I've put the maximum gap near the Fermi level and outward shift of the neighbours of 14 point defects in crystals that contain lead into the table below. The figures come from r2SCAN calculations run in the unnamed code.

```json
[
  {"crystal": "CaTi2PbO6", "crystal structure": "P4mm", "defect": "Ca-on-Ti antisite (site 2 of 2), cell of 40 atoms", "max. gap near the Fermi level (eV)": 2.25, "mean outward shift of neighbours (Å)": 0.21},
  {"crystal": "Ti3PbO8", "crystal structure": "Cmmm", "defect": "O vacancy (next to 1 Pb and 2 Ti), cell of 23 atoms", "max. gap near the Fermi level (eV)": 1.97, "mean outward shift of neighbours (Å)": -0.04},
  {"crystal": "PbTiO3", "crystal structure": "P4mm", "defect": "O vacancy (next to 2 Ti), +2% biaxial strain in the (001) plane, cell of 39 atoms", "max. gap near the Fermi level (eV)": 1.51, "mean outward shift of neighbours (Å)": 0.16},
  {"crystal": "HfTiPb2O6", "crystal structure": "Pmm2", "defect": "O vacancy (next to 1 Hf and 1 Ti), cell of 39 atoms", "max. gap near the Fermi level (eV)": 1.45, "mean outward shift of neighbours (Å)": 0.12},
  {"crystal": "KNaLi6Pb2O8", "crystal structure": "P1", "defect": "Pb-on-Li antisite (site 6 of 6), cell of 36 atoms", "max. gap near the Fermi level (eV)": 1.29, "mean outward shift of neighbours (Å)": 0.28},
  {"crystal": "Mg2SnPbSe4", "crystal structure": "Pmm2", "defect": "Pb-on-Sn antisite, cell of 32 atoms", "max. gap near the Fermi level (eV)": 1.09, "mean outward shift of neighbours (Å)": 0.03},
  {"crystal": "Ba2TiPbO6", "crystal structure": "P4mm", "defect": "Ba vacancy, cell of 29 atoms", "max. gap near the Fermi level (eV)": 1.06, "mean outward shift of neighbours (Å)": 0.11},
  {"crystal": "Pb6Te2Se3S", "crystal structure": "C2/m", "defect": "Se-on-Pb antisite (site 2 of 2), cell of 36 atoms", "max. gap near the Fermi level (eV)": 0.71, "mean outward shift of neighbours (Å)": 0.05},
  {"crystal": "SnPb5Te4S2", "crystal structure": "Pm", "defect": "S-on-Te antisite (site 1 of 4), cell of 24 atoms", "max. gap near the Fermi level (eV)": 0.69, "mean outward shift of neighbours (Å)": -0.13},
  {"crystal": "Pb7TeSe5S", "crystal structure": "R3m", "defect": "Se vacancy (site 2 of 5), cell of 41 atoms", "max. gap near the Fermi level (eV)": 0.67, "mean outward shift of neighbours (Å)": -0.13},
  {"crystal": "Pb7Se2S5", "crystal structure": "C2/m", "defect": "Se vacancy, cell of 27 atoms", "max. gap near the Fermi level (eV)": 0.46, "mean outward shift of neighbours (Å)": -0.11},
  {"crystal": "Sn4Pb2Se3S3", "crystal structure": "Pm", "defect": "Pb vacancy (next to 5 S and 1 Se), cell of 23 atoms", "max. gap near the Fermi level (eV)": 0.32, "mean outward shift of neighbours (Å)": 0.23},
  {"crystal": "Sn3Pb3Se5S", "crystal structure": "P3m1", "defect": "Sn vacancy (site 1 of 3), cell of 35 atoms", "max. gap near the Fermi level (eV)": 0.29, "mean outward shift of neighbours (Å)": 0.09},
  {"crystal": "SnPb5Se2S4", "crystal structure": "Cmmm", "defect": "S-on-Pb antisite (site 3 of 3), cell of 24 atoms", "max. gap near the Fermi level (eV)": 0.22, "mean outward shift of neighbours (Å)": 0.12}
]
```

Of all the crystals here, the Ca-on-Ti antisite in CaTi2PbO6 has the largest maximum gap near the Fermi level (2.25 eV) and the S-on-Pb antisite in SnPb5Se2S4 the smallest (0.22 eV). The outward shift of the neighbours does not follow the maximum gap near the Fermi level in any clear way in this set. The mean maximum gap near the Fermi level is 0.48 eV for the 7 crystals that contain sulfur and 1.52 eV for all the others.